Using VASP 6.6.1 with LDA, the net spin moment per atom and density of states near the Fermi level were calculated for 8 crystals that contain calcium, and the table below presents them side by side. The mean atomic mass requires no calculation of the crystal at all, since it follows from the formula.

| crystal | structure | net moment per atom (μB) | mean atomic mass (u) | DOS within 0.2 eV of the Fermi level (states/eV per atom) |
|---|---|---|---|---|
| CaNi5 | P6/mmm | 0.00 | 55.6 | 1.4 |
| CaRu2PbO6 | I-42m | 0.05 | 54.5 | 0.8 |
| CaVPbO4 | I4mm | 0.12 | 51.7 | 0.3 |
| SrCaRu2O6 | Imm2 | 0.10 | 42.6 | 0.9 |
| BaCaVO4 | I4mm | 0.10 | 41.8 | 0.4 |
| SrCaVO4 | I4mm | 0.11 | 34.7 | 0.3 |
| Ca2ScRuO6 | Fm-3m | 0.11 | 32.2 | 0.5 |
| CaMnO3 | cubic perovskite | 0.58 | 28.6 | 0.4 |

Crystals with a larger net spin moment per atom tend to have a lower density of states near the Fermi level, although this is a tendency rather than a strict rule. Compare CaMnO3 with SrCaVO4: CaMnO3 has the larger net spin moment per atom, 0.58 μB against 0.11 μB, while its density of states near the Fermi level of 0.4 states/eV per atom is higher than the 0.3 states/eV per atom of SrCaVO4. Of all the crystals in the table, CaMnO3 has the largest net spin moment per atom, at 0.58 μB, whereas CaNi5 has the smallest net spin moment per atom, at 0.00 μB.